## Table of birefringence, maximum zone-centre phonon frequency without LO shift and mean nearest-neighbour distance for crystals that contain zinc

Below are the birefringence, maximum zone-centre phonon frequency without LO shift and mean nearest-neighbour distance of 12 crystals that contain zinc. None of these numbers are measured. They come from r2SCAN calculations done in the unnamed code.

| crystal | structure | birefringence, extraordinary less ordinary index | max. phonon at Γ, no LO shift (cm⁻¹) | mean nearest-neighbour distance (Å) |
|---|---|---|---|---|
| Sr2ZnWO6 | I4/m | 0.0100 | 846.05 | 2.07 |
| Ba2ZnWO6 | Fm-3m | 0.0000 | 813.35 | 2.14 |
| HfZn2SiO6 | R3 | −0.0308 | 808.76 | 1.86 |
| Zn2AlInO5 | P6_3/mmc | −0.0283 | 744.31 | 1.95 |
| HfZnGa2N4 | I-42m | 0.0537 | 741.34 | 1.98 |
| HfZnF6 | R-3 | 0.0088 | 651.47 | 2.00 |
| ZnBe3SeS3 | R3m | 0.0200 | 620.14 | 2.16 |
| RbZnF3 | cubic perovskite | 0.0000 | 374.40 | 2.22 |
| Zn2SeS | I-42d | 0.0023 | 311.59 | 2.37 |
| CsZnF3 | cubic perovskite | 0.0000 | 297.53 | 2.28 |
| ZnS | zinc blende | 0.0000 | 273.16 | 2.33 |
| ZnSe | zinc blende | 0.0000 | 204.35 | 2.45 |

In this table there is no clear relation between the birefringence and the mean nearest-neighbour distance. At the top end of the birefringence column sits HfZnGa2N4 with 0.0537. At the bottom end sits HfZn2SiO6 with -0.0308.